For this exercise we take 6 crystals that contain zirconium and tabulate their density, volume per atom and formation energy, values that were calculated with PBE using SIESTA. Unlike the other columns, the mean atomic mass needs no calculation of this kind, since it follows from the formula.

| crystal | structure | density (g/cm³) | volume per atom (Å³) | formation energy (eV/atom) | mean atomic mass (u) |
|---|---|---|---|---|---|
| Sc2ZrO5 | Cmc2_1 | 3.929 | 13.796 | -3.588 | 33 |
| ZrHfGe2O6 | P4/mmm | 6.069 | 13.982 | -2.145 | 51 |
| Zr3HfSi4 | Pm | 6.629 | 17.676 | -0.922 | 71 |
| ZrGe5N8 | R-3m | 5.957 | 11.279 | -0.201 | 40 |
| Zr3Cu4Pb2 | P-62m | 9.274 | 18.746 | -0.054 | 105 |
| Ba2Mg3ZrHfCo2 | Pm | 5.399 | 25.122 | 0.117 | 82 |

Of all the crystals in the table, Zr3Cu4Pb2 has the highest density, 9.274 g/cm³, and Sc2ZrO5 the lowest, 3.929 g/cm³. Broadly speaking, the crystals with a higher mean atomic mass are also those with a higher density, though the link is a tendency rather than a rule. One exception is Ba2Mg3ZrHfCo2 compared with ZrHfGe2O6. Its mean atomic mass of 82 u exceeds the 51 u of ZrHfGe2O6, while its density of 5.399 g/cm³ is lower than the 6.069 g/cm³ of ZrHfGe2O6. The density of Ba2Mg3ZrHfCo2 is lower than that of ZrHfGe2O6 even though Ba2Mg3ZrHfCo2 has the heavier atoms. This is explained by the volume per atom, which is 25.122 Å³ for Ba2Mg3ZrHfCo2 and only 13.982 Å³ for ZrHfGe2O6. Because density equals mean atomic mass over volume per atom, the extra room taken by each atom of Ba2Mg3ZrHfCo2 more than cancels its extra mass.